### Table of distance to the site's neighbours and change in volume per atom for point defects in crystals that contain cobalt

I ran PBEsol calculations in the unnamed plane-wave code for 13 point defects in crystals that contain cobalt, and the table collects the resulting distance to the site's neighbours and change in volume per atom.

| crystal | crystal structure | defect | mean distance to neighbours (Å) | change in volume (%) |
|---|---|---|---|---|
| NbAlCo2 | Heusler | Ir-doped, cell of 32 atoms | 2.616 | 1.29 |
| Co | hcp | 4.17% Ge | 2.485 | 0.83 |
| HfCoNiSi2 | C2/m | Ga-doped, cell of 30 atoms | 2.312 | 0.69 |
| Fe8CoNi7 | P2/m | 7.14% Cu | 2.490 | 0.38 |
| CoCu2Ag | P3m1 | 25% Fe | 2.621 | 0.48 |
| Co2Cu | P2/m | 8.33% Pd | 2.526 | 1.11 |
| CoSi | P2_13 | 12.5% Be | 2.494 | -1.48 |
| Fe5Co2Ni2Pt | P4mm | 5% Au | 2.584 | 1.27 |
| Co2B | I4/mcm | 12.5% P | 2.191 | 2.77 |
| FeCoPt2 | P4/mmm | Ga-doped, cell of 32 atoms | 2.686 | 0.32 |
| Mn2Co2N | Cmmm | H-doped, cell of 25 atoms | 1.873 | -1.09 |
| CoNi3Si2Ge2 | Pm | 25% Ga | 2.409 | -0.17 |
| MnCoGe2 | P6/mmm | Ir-doped, cell of 36 atoms | 2.546 | 1.61 |

The largest change in volume per atom in the table belongs to Co2B with 12.5% P (2.77 %), and the smallest to CoSi with 12.5% Be (-1.48 %). For these crystals, knowing the change in volume per atom does not help much in guessing the distance to the site's neighbours. The 3 crystals that contain silicon have a mean change in volume per atom of -0.32 %, while the rest average 0.90 %.